# Computed formation energy and net spin moment per atom for crystals of space group Cmmm that contain oxygen

We calculated the formation energy and net spin moment per atom of 12 crystals of space group Cmmm that contain oxygen with PBE in VASP 6.6.1, and the results are listed below. Unlike the other columns, the mean atomic mass needs no calculation: it comes straight from the formula.

| crystal | formation energy (eV/atom) | mean atomic mass (u) | net moment per atom (μB) |
|---|---|---|---|
| MnMoO4 | −1.835 | 35.81 | 0.68 |
| VCrS2O2 | −1.298 | 33.18 | 0.49 |
| TaCrS2O2 | −1.452 | 54.84 | 0.47 |
| NbCrS2O2 | −1.418 | 40.17 | 0.46 |
| V3WO8 | −2.298 | 38.72 | 0.41 |
| TaV4CrO12 | −2.405 | 34.93 | 0.39 |
| TiV2MoO8 | −2.399 | 31.14 | 0.32 |
| KLaCrO4 | −2.386 | 42.00 | 0.29 |
| Sr3NbRu2O9 | −2.218 | 46.79 | 0.19 |
| VGeO4 | −1.966 | 31.26 | 0.16 |
| Ba2YNi4O8 | −1.745 | 48.42 | 0.12 |
| GaCuO2 | −1.112 | 41.32 | 0.01 |

Knowing the mean atomic mass of a crystal here tells you little about its net spin moment per atom. Compare KLaCrO4 with GaCuO2: the mean atomic mass is almost equal, 42.00 u against 41.32 u, while the net spin moment per atom is 0.29 μB against 0.01 μB. No crystal here goes above the net spin moment per atom of MnMoO4, which is 0.68 μB, or below that of GaCuO2, which is 0.01 μB. If we split the table, the 3 crystals that contain sulfur come to a mean net spin moment per atom of 0.47 μB, against 0.29 μB for all others.

These results do not show whether each crystal can be made. Some of them exist only on paper so far.